# Calculated formation energy, density of states near the Fermi level and volume per atom for crystals of three elements

We ran rev-vdW-DF2 calculations in VASP 6.6.1 for 9 crystals of three elements. The table shows the resulting formation energy, density of states near the Fermi level and volume per atom.

```
crystal	structure	formation energy (eV/atom)	DOS within 0.2 eV of the Fermi level (states/eV per atom)	volume per atom (Å³)
ScBN2	Aem2	-1.35	0.0	9.678
Ga2Ge2S5	P-3m1	-0.51	0.1	19.321
Ga2GeS4	R-3m	-0.56	0.1	19.193
InCu2Au	P4/mmm	-0.04	0.3	15.544
SiPb4C3	P3m1	1.22	0.3	21.016
SiPbC2	P-3m1	1.05	0.4	14.521
CdGeN2	P-6m2	1.03	0.6	16.272
FeNiSe2	P-4m2	-0.26	0.9	17.944
NbRu6Mo	P4/mmm	-0.06	1.0	14.304
```

Of all crystals in the table, SiPb4C3 has the largest volume per atom (21.016 Å³). ScBN2 has the smallest volume per atom (9.678 Å³). In this table, formation energy and volume per atom show no clear relation.